**Electronic permittivity, Debye temperature and shear modulus of crystals that contain arsenic: Calculated Values**

The table lists the electronic permittivity, Debye temperature and shear modulus of 9 crystals that contain arsenic, calculated with PBE in the unnamed plane-wave code.

| crystal | structure | electronic relative permittivity | elastic Debye temperature (K) | shear modulus (GPa) |
|---|---|---|---|---|
| ZrAsPS6 | Pm | 6.581 | 205.92 | 9.2 |
| K4Na2Al2As3P | Cm | 6.517 | 261.76 | 14.8 |
| K2NaAlAsP | Ima2 | 6.293 | 276.81 | 15.2 |
| K4Na2Al2AsP3 | Cm | 6.081 | 295.77 | 15.9 |
| Al3As2P | Imm2 | 9.008 | 424.07 | 42.1 |
| Al2AsP | R3m | 8.762 | 447.59 | 43.3 |
| Al2AsP | C2 | 8.783 | 447.63 | 43.3 |
| Al5As2P3 | R3m | 8.633 | 463.54 | 44.0 |
| Al4AsP3 | Amm2 | 8.432 | 489.87 | 45.1 |

Crystals with a higher shear modulus mostly have a higher Debye temperature as well. Al4AsP3 has the highest Debye temperature, 489.87 K, while ZrAsPS6 has the lowest, 205.92 K.

These calculations say nothing about whether each crystal can be made, and some of them exist only on paper.